Using SIESTA 5.4.2 at the LDA level, we computed the volume per atom and density of states near the Fermi level of 12 crystals of space group R3m that contain nitrogen. The table collects these results. The column with the mean atomic mass comes straight from the formula, not from the calculations.

| crystal | volume per atom (Å³) | mean atomic mass (u) | DOS within 0.2 eV of the Fermi level (states/eV per atom) |
|---|---|---|---|
| GaB4PN4 | 7.91 | 20 | 0.1 |
| InB4PN4 | 8.43 | 25 | 0.2 |
| ZrTiCN | 10.78 | 41 | 0.3 |
| Ti4WC2N3 | 9.49 | 44 | 0.4 |
| HfTiCN | 10.52 | 63 | 0.3 |
| TiWCN | 9.74 | 64 | 0.3 |
| Ga5As4N | 20.22 | 66 | 0.1 |
| AlGa4Sb3N2 | 20.65 | 70 | 0.2 |
| ZrTaCN | 11.26 | 75 | 0.3 |
| In2AsN | 21.09 | 80 | 0.2 |
| ScAuIN | 18.01 | 96 | 0.0 |
| TaMoN | 12.27 | 97 | 0.6 |

No crystal in the table exceeds In2AsN in volume per atom (21.09 Å³), and none falls below GaB4PN4 (7.91 Å³). Compare the volume per atom with the mean atomic mass: where one is larger, the other is usually higher too. A counterexample is found in AlGa4Sb3N2 and TaMoN: 20.65 Å³ against 12.27 Å³ in volume per atom, so AlGa4Sb3N2 has the larger volume per atom, but 70 u against 97 u in mean atomic mass, so its mean atomic mass is lower. Among the crystals that contain carbon, 5 in number, the volume per atom averages 10.36 Å³. The other crystals average 15.51 Å³.